Crystals that contain tin: density and mean nearest-neighbour distance

Given: the density and mean nearest-neighbour distance of 10 crystals that contain tin, as calculated with vdW-DF-cx in SIESTA 5.4.2. The formula alone fixes the mean atomic mass, so it is not a result of the calculations.

```
crystal         structure  density (g/cm³)  mean atomic mass (u)  mean nearest-neighbour distance (Å)
Ca2HfSnO6            C2/m             6.11                  47.3                               2.1199
MgSnTeSe           P4/mmm             5.33                  87.4                               2.9867
Ge3Sn                Imm2             5.24                  84.1                               2.5344
Ni2AgSn           Heusler             9.83                  86.0                               2.6620
SnS2            CdI2 type             4.46                  60.9                               2.6122
Zr10AlIn6Sn         P-31m             7.41                  97.0                               2.8990
SiSn3               I-42d             6.35                  96.1                               2.8619
TaSn2BiO6             R-3             8.20                  72.3                               2.1278
HfNiSn       half-Heusler            10.61                 118.6                               2.6253
GeSnO4             Pmn2_1             6.31                  42.6                               1.9643
```

The largest mean nearest-neighbour distance belongs to MgSnTeSe, at 2.9867 Å, and the smallest mean nearest-neighbour distance to GeSnO4, at 1.9643 Å. Crystals with a higher mean atomic mass mostly have a larger mean nearest-neighbour distance. The tendency does not hold for HfNiSn against MgSnTeSe. With a mean atomic mass of 118.6 u against 87.4 u, HfNiSn still has a mean nearest-neighbour distance of 2.6253 Å, which is smaller than the 2.9867 Å of MgSnTeSe.

Whether all these crystals can be made is not shown by such calculations, and some of them exist only on paper.